Below are ionisation energy, mean nearest-neighbour distance and work function of 6 single layers, calculated with PBEsol using CP2K 2026.2.

```
crystal,ionisation energy (eV),mean nearest-neighbour distance (Å),work function (eV)
MoTe2,4.85,2.74,4.4
WSe2,5.13,2.54,4.9
MoSe2,5.33,2.53,5.0
HfTeS,5.35,2.66,5.3
WMoS4,5.85,2.39,5.7
TiSeS,6.23,2.47,5.5
```

The work function and the ionisation energy tend to move together: larger work function, higher ionisation energy. WMoS4 breaks the pattern relative to TiSeS, with a larger work function (5.7 eV vs 5.5 eV) but a lower ionisation energy (5.85 eV vs 6.23 eV).